This table covers band gaps for 12 crystals that contain oxygen. The numbers come from calculations. They were run in GPAW 26.7.0 with LDA. The structures came from an earlier relaxation. That relaxation used PBEsol. The mean atomic mass comes straight from the chemical formula. It is not part of the calculations.

```
crystal,structure,mean atomic mass (u),band gap (eV)
TaNbO4,Cmmm,56,0.00
BaSrRu2O6,P4/mmm,52,0.00
SrPb2P2O8,R-3m,53,3.89
Ca3P2O8,R-3m,24,5.48
Ta2O5,Pmm2,63,1.92
CsClO4,P4_2/nmc,39,5.53
ZrHfTiMoO8,P2,45,0.00
Zr3HfO8,Pmm2,48,4.05
RbClO4,P4_2/nmc,31,5.42
BaSrCu4O4,I-4m2,54,1.64
Mg4Ta2O9,P-3c1,40,4.18
SrHf2PbO6,I-42m,75,3.39
```

The mean atomic mass tends to go against the band gap. Crystals whose band gap is larger mostly have a mean atomic mass that is lower. An exception is SrHf2PbO6 compared with BaSrRu2O6. Its band gap is larger: 3.39 eV versus 0.00 eV. Its mean atomic mass is higher: 75 u versus 52 u. The same kind of exception appears with SrPb2P2O8 and ZrHfTiMoO8. SrPb2P2O8 has the larger band gap of the two. It has 3.89 eV, and ZrHfTiMoO8 has 0.00 eV. The mean atomic mass of SrPb2P2O8 is nonetheless higher. SrPb2P2O8 has 53 u, and ZrHfTiMoO8 has 45 u.

A band gap calculated with LDA is usually smaller than the measured one.